Calculated density and volume per atom for crystals that contain oxygen

Listed below are the density and volume per atom of 9 crystals that contain oxygen. The values were calculated with MACE at the MACE-MPA-0 level.

```
crystal    structure  density (g/cm³)  volume per atom (Å³)
NaO            P-62m              2.4                13.295
Hf2SiGeO8       Fmm2              3.2                25.205
Na3SbO3        I-43m              3.6                15.892
HfGeO4          P321              3.9                22.647
MoTe2O9         Cmmm              4.5                15.117
ScAsO4          Cmmm              4.6                11.021
GaInCuO4        Imma              6.2                11.971
GeSn3O8           P2              6.6                11.588
BaTi2PbO6         Pm              6.7                13.267
```

The largest volume per atom is found for Hf2SiGeO8 (25.205 Å³), the smallest for ScAsO4 (11.021 Å³). Crystals with a higher density tend to show a smaller volume per atom. An exception is provided by HfGeO4 and NaO: HfGeO4 has the higher density (3.9 g/cm³ against 2.4 g/cm³), yet its volume per atom is larger (22.647 Å³ against 13.295 Å³). For HfGeO4, a larger volume per atom than for NaO is calculated, yet its density is higher. The reason is the mean atomic mass, 53 u for HfGeO4 against 19 u for NaO. The mean volume per atom is 19.813 Å³ for the 3 members that contain germanium and 13.427 Å³ for the remainder of the set.

Calculations of this kind do not indicate whether all of the listed crystals can be prepared, and some have been proposed only in theory.